**Point defects in crystals that contain cadmium: gap between filled and empty levels and defect formation energy**

Calculated gap between filled and empty levels and defect formation energy are given for 7 point defects in crystals that contain cadmium. The calculations used r2SCAN and were run in the unnamed plane-wave code.

\begin{tabular}{lrrrr}
\hline
crystal & crystal structure & defect & gap between filled and empty levels (eV) & defect formation energy (eV) \\
\hline
CdSiSnO5 & C2/c & Si-on-Sn antisite, cell of 48 atoms & 2.77 & -2.250 \\
MgCdSeS & Pmm2 & Mg-on-Cd antisite, cell of 32 atoms & 2.28 & -1.537 \\
Mg2Zn3CdO6 & P3m1 & Zn-on-Cd antisite, cell of 48 atoms & 2.08 & -0.525 \\
Cd6TeSe2S3 & Cm & Se vacancy (site 1 of 2), cell of 35 atoms & 1.40 & 2.677 \\
ZnCd3HgSe5 & Cm & Se vacancy (site 6 of 6), cell of 39 atoms & 1.32 & 1.867 \\
ZnCd3Se4 & P-43m & H interstitial, cell of 33 atoms & 0.00 & 2.126 \\
CdPbAs2 & I-42d & As vacancy, cell of 31 atoms & 0.00 & 0.577 \\
\hline
\end{tabular}

At the upper end of the defect formation energy range is the Se vacancy in Cd6TeSe2S3 with 2.677 eV. At the lower end is the Si-on-Sn antisite in CdSiSnO5 with −2.250 eV. Crystals with a higher defect formation energy tend to have a smaller gap between filled and empty levels, though not in every case. The tendency does not hold for the Se vacancy in Cd6TeSe2S3 compared with the As vacancy in CdPbAs2. With a higher defect formation energy (2.677 eV, against 0.577 eV for the As vacancy in CdPbAs2), the Se vacancy in Cd6TeSe2S3 has a larger gap between filled and empty levels, 1.40 eV against 0.00 eV.

Only neutral defects are considered. Atoms are exchanged with the pure elements.